# Calculated degree of spin polarisation near the Fermi level and volume per atom of crystals of space group P-6m2

The table below holds the degree of spin polarisation near the Fermi level and volume per atom of 14 crystals of space group P-6m2, obtained from PBE calculations performed in VASP. Mean atomic masses follow from the composition and are not outputs of the calculations.

| crystal | degree of spin polarisation (%) | volume per atom (Å³) | mean atomic mass (u) |
|---|---|---|---|
| VIn2CS | 50.8 | 19.5 | 64.9 |
| Fe6SnAs | 11.3 | 13.3 | 66.1 |
| FeNiIr2 | 38.2 | 13.0 | 124.7 |
| AlCo4Si | 41.9 | 11.1 | 48.5 |
| Ni5Pd | 82.2 | 11.8 | 66.6 |
| Al5Co3Rh2 | 23.5 | 14.0 | 51.8 |
| In2CoNiCu2 | 26.3 | 14.7 | 79.1 |
| Mn2SbAs | 2.0 | 18.0 | 76.6 |
| Fe2PI | 44.4 | 17.5 | 67.4 |
| CrWSb2 | 7.1 | 19.7 | 119.8 |
| Co2PdPtGe2 | 42.4 | 14.0 | 94.1 |
| TaCo6W | 9.7 | 11.7 | 89.8 |
| Ti3CrN4 | 36.2 | 9.4 | 31.5 |
| Mn2AsP | 31.0 | 14.4 | 53.9 |

The degree of spin polarisation near the Fermi level spans from 2.0 % for Mn2SbAs to 82.2 % for Ni5Pd. No consistent trend connects the mean atomic mass with the degree of spin polarisation near the Fermi level here.